Density and shear modulus computed for a set of crystals of space group P2/m

The table lists the density and shear modulus of 9 crystals of space group P2/m, calculated with PET-OMAD-S in UPET 0.3.1.

| crystal | density (g/cm³) | shear modulus (GPa) |
|---|---|---|
| W3MoSi8 | 9.040 | 166.6 |
| Ti3TaNb2C6 | 7.708 | 157.6 |
| YScAlGaN4 | 5.283 | 122.9 |
| ReW6Mo | 18.522 | 112.0 |
| Al3Cu2Ag | 6.175 | 45.8 |
| Cu3AuSb4 | 9.114 | 26.6 |
| Ag3PtSn4 | 9.449 | 20.9 |
| Lu4Sb2AsP | 9.034 | 20.9 |
| SnPbPCl | 6.240 | 19.2 |

In these results, density and shear modulus did not appear to be related in any clear way. Of all entries, the shear modulus of W3MoSi8 was highest (166.6 GPa), and that of SnPbPCl was lowest (19.2 GPa). W3MoSi8 and Lu4Sb2AsP had nearly the same density (9.040 g/cm³ and 9.034 g/cm³), but their shear modulus differed clearly (166.6 GPa against 20.9 GPa).